Density of states near the Fermi level and formation energy across crystals that contain molybdenum

This entry covers 7 crystals that contain molybdenum. Their density of states near the Fermi level and formation energy come from PBEsol calculations run in Quantum ESPRESSO. Unlike the other columns, the mean atomic mass is not computed but simply read off from the formula.

| crystal | structure | DOS within 0.2 eV of the Fermi level (states/eV per atom) | mean atomic mass (u) | formation energy (eV/atom) |
|---|---|---|---|---|
| CoNiMo2Si2 | R-3m | 0.67 | 60.9 | 0.0534 |
| MoB | WC type | 0.90 | 53.4 | 0.0370 |
| NbMo2 | P-3m1 | 0.54 | 94.9 | -0.0883 |
| TiMo5 | P2/m | 0.60 | 87.9 | -0.0961 |
| Ta5Mo3 | P4/mmm | 0.87 | 149.1 | -0.1588 |
| HfMo2CN2 | P-3m1 | 0.50 | 68.4 | -0.7249 |
| Nb4MoCN4 | P3m1 | 0.23 | 53.6 | -1.0124 |

Looking at the formation energy, Nb4MoCN4 is at the low end of the table with -1.0124 eV/atom and CoNiMo2Si2 at the high end with 0.0534 eV/atom. In general, where the density of states near the Fermi level is higher, the formation energy is higher too, with some exceptions. Ta5Mo3 and NbMo2 go against this: Ta5Mo3 has a density of states near the Fermi level of 0.87 states/eV per atom and NbMo2 one of 0.54 states/eV per atom, but the formation energy is -0.1588 eV/atom for Ta5Mo3 and -0.0883 eV/atom for NbMo2, so that of Ta5Mo3 is lower.